Using GPAW 26.7.0 at the PW91 level, the lattice parameter a, minimum direct gap and density were worked out for 19 crystals of space group P3m1, as the table shows. The column of mean atomic masses derived from the formulas, not from the calculations.

<table>
<tr><th>crystal</th><th>a (Å)</th><th>minimum direct gap (eV)</th><th>density (g/cm³)</th><th>mean atomic mass (u)</th></tr>
<tr><td>YScO3</td><td>3.530</td><td>4.0</td><td>4.851</td><td>36.4</td></tr>
<tr><td>YAlO3</td><td>3.323</td><td>2.9</td><td>4.344</td><td>32.8</td></tr>
<tr><td>YAl3Ga2N6</td><td>3.263</td><td>2.3</td><td>4.438</td><td>32.8</td></tr>
<tr><td>ScGaN2</td><td>3.399</td><td>2.2</td><td>4.463</td><td>35.7</td></tr>
<tr><td>ZnBeSe2</td><td>3.843</td><td>2.1</td><td>4.740</td><td>58.1</td></tr>
<tr><td>AlGa2N3</td><td>3.204</td><td>2.1</td><td>4.959</td><td>34.7</td></tr>
<tr><td>AlGa2P3</td><td>3.910</td><td>1.7</td><td>3.399</td><td>43.2</td></tr>
<tr><td>Sc2AlInN4</td><td>3.460</td><td>1.7</td><td>4.320</td><td>36.0</td></tr>
<tr><td>AlBPN</td><td>3.176</td><td>1.3</td><td>2.951</td><td>20.7</td></tr>
<tr><td>ZnCd3S4</td><td>4.090</td><td>1.2</td><td>4.522</td><td>66.4</td></tr>
<tr><td>AlGaInP3</td><td>3.999</td><td>1.0</td><td>3.712</td><td>50.7</td></tr>
<tr><td>HfSiC2</td><td>3.337</td><td>1.0</td><td>7.183</td><td>57.6</td></tr>
<tr><td>Mg3HgSeS3</td><td>4.130</td><td>0.8</td><td>3.749</td><td>56.1</td></tr>
<tr><td>ZnCd3Te4</td><td>4.574</td><td>0.6</td><td>5.552</td><td>114.1</td></tr>
<tr><td>AlGa2As3</td><td>4.066</td><td>0.5</td><td>4.557</td><td>65.2</td></tr>
<tr><td>Ga4As3P</td><td>4.021</td><td>0.4</td><td>4.785</td><td>66.8</td></tr>
<tr><td>MgHgSe2</td><td>4.346</td><td>0.3</td><td>5.526</td><td>95.7</td></tr>
<tr><td>AlBAs2</td><td>3.700</td><td>0.2</td><td>4.195</td><td>46.9</td></tr>
<tr><td>SiGe3</td><td>4.007</td><td>0.2</td><td>4.459</td><td>61.5</td></tr>
</table>

Where only one element changed, moving down its group, the minimum direct gap went down steadily: AlGa2N3 2.1 eV, AlGa2P3 1.7 eV, AlGa2As3 0.5 eV. The minimum direct gap and the mean atomic mass tended to move in opposite directions in this table. One exception was ZnCd3S4 compared with AlBAs2. Its minimum direct gap was larger, at 1.2 eV versus 0.2 eV, but its mean atomic mass, at 66.4 u, was higher than the 46.9 u of AlBAs2. For the 3 crystals that contain yttrium, the average minimum direct gap was 3.1 eV. The remaining crystals averaged 1.1 eV.